## The shear modulus, density and elastic constant C11 of crystals that contain carbon

Here are 12 crystals that contain carbon with their shear modulus, density and elastic constant C11. None of these numbers were measured. They come from PBE calculations run in VASP 6.6.1.

| crystal | structure | shear modulus (GPa) | density (g/cm³) | C11 (GPa) |
|---|---|---|---|---|
| Rb2PtC2 | P-3m1 | 16.6 | 4.8 | 35 |
| Si5C | P3m1 | 62.7 | 2.5 | 164 |
| Ga2CO | P3m1 | 57.9 | 5.4 | 221 |
| GeSiC2 | I-42d | 166.2 | 4.6 | 346 |
| TiAlC2 | R-3m | 93.9 | 4.1 | 365 |
| ZrRuC | P-62m | 122.7 | 8.9 | 405 |
| TaSi3C4 | P3m1 | 119.0 | 5.7 | 421 |
| Ru3GaC | Pm-3m | 124.1 | 9.8 | 493 |
| Nb3CN2 | P-6m2 | 182.8 | 7.9 | 529 |
| HfWC2 | P4/mmm | 199.9 | 14.1 | 536 |
| HfTa2C3 | I4/mmm | 212.0 | 13.7 | 558 |
| Nb4CN3 | Pm-3m | 151.8 | 8.1 | 629 |

- As a rule, the shear modulus goes up with the elastic constant C11. It is a tendency, not a law.
- TaSi3C4 and GeSiC2 go against the trend. The elastic constant C11 is 421 GPa for TaSi3C4 and 346 GPa for GeSiC2. But the shear modulus is 119.0 GPa for TaSi3C4 and 166.2 GPa for GeSiC2, so it is lower for TaSi3C4.
- Nb4CN3 breaks the pattern too when set beside Nb3CN2. It has the higher elastic constant C11 of the two, 629 GPa against 529 GPa. Its shear modulus of 151.8 GPa is still lower than the 182.8 GPa found for Nb3CN2.
- At the top for elastic constant C11 stands Nb4CN3, with 629 GPa. At the bottom stands Rb2PtC2, with 35 GPa.